Ionisation energy and minimum direct gap, calculated for films that contain aluminium

Calculated values of ionisation energy and minimum direct gap are given for 15 films that contain aluminium. The calculations used LDA in CP2K. The geometries used were relaxed with r2SCAN in advance.

```
crystal,crystal structure,film,ionisation energy (eV),minimum direct gap (eV)
AlN(110),zinc blende,18.6 Å,5.810,2.81
AlBN2(11-20),P3m1,5.7 Å,5.336,2.45
Al2In3As5(11-20),R3m,4.2 Å,5.429,1.88
Al4As3P(010),Cm,9.9 Å,5.596,1.86
Al3Ga2As5(11-20),R3m,4.0 Å,5.564,1.98
Al2Ga3As5(100),I-4m2,8.0 Å,5.163,1.32
Al2O3(100),C2/m,11.5 Å,7.187,4.56
Al4SbAs3(010),Cm,10.3 Å,5.261,1.00
AlCuS2(110),I-42d,7.4 Å,5.624,1.97
Al2GaInSbAs3(010),Cm,6.2 Å,5.189,0.48
AlGaAsP(11-20),P3m1,5.9 Å,5.612,1.05
Al2AsN(010),Cm,3.6 Å,5.641,2.43
Al2Ga3InSb6(010),Cm,13.1 Å,4.752,0.70
AlGa2As3(11-20),P3m1,10.0 Å,5.114,1.16
Al2InBP4(11-20),P3m1,9.4 Å,5.154,0.93
```

As a tendency, a higher ionisation energy goes with a larger minimum direct gap. For AlGaAsP(11-20) and AlBN2(11-20) the order is different: AlGaAsP(11-20) has the higher ionisation energy (5.612 eV versus 5.336 eV), while its minimum direct gap (1.05 eV) is smaller than that of AlBN2(11-20) (2.45 eV). The highest ionisation energy belongs to Al2O3(100) and the lowest ionisation energy to Al2Ga3InSb6(010).